# Crystals that contain gold and their formation energy and elastic constant C12

This page gathers formation energy and elastic constant C12 for 14 crystals that contain gold. None of these numbers are measured. They come from MACE-MPA-0 calculations run in MACE. The mean atomic mass in the table is not a calculated result. It follows directly from the formula.

| crystal | formation energy (eV/atom) | mean atomic mass (u) | C12 (GPa) |
|---|---|---|---|
| InAgAuPd3 (P3m1) | -0.30 | 123.15 | 100.6 |
| MgZnNiAu (P4/mmm) | -0.28 | 86.34 | 33.0 |
| InAuSb2 (P-4m2) | 0.01 | 138.83 | 26.0 |
| NiAuSnSb (P3m1) | -0.21 | 124.03 | 75.2 |
| InAgAu2 (F-43m) | -0.09 | 154.16 | 98.1 |
| Ba3Au2O6 (I4/mmm) | -1.57 | 81.99 | 73.9 |
| Ag2AuSn (F-43m) | -0.04 | 132.85 | 76.4 |
| AgAuPb4 (I422) | -0.04 | 188.94 | 42.2 |
| Rb4AuIrC4 (P-3m1) | 0.03 | 77.91 | 18.6 |
| FeAu7 (Fm-3m) | 0.12 | 179.33 | 116.5 |
| NiAu2Sn (F-43m) | 0.01 | 142.84 | 126.0 |
| NdFeAuSi3 (P-6m2) | -0.30 | 80.22 | 145.5 |
| RbAuTe2 (P6_3/mmc) | -0.29 | 134.41 | 34.8 |
| TmInAu2 (Heusler) | -0.70 | 169.42 | 74.9 |

In this table there is no clear relation between elastic constant C12 and mean atomic mass.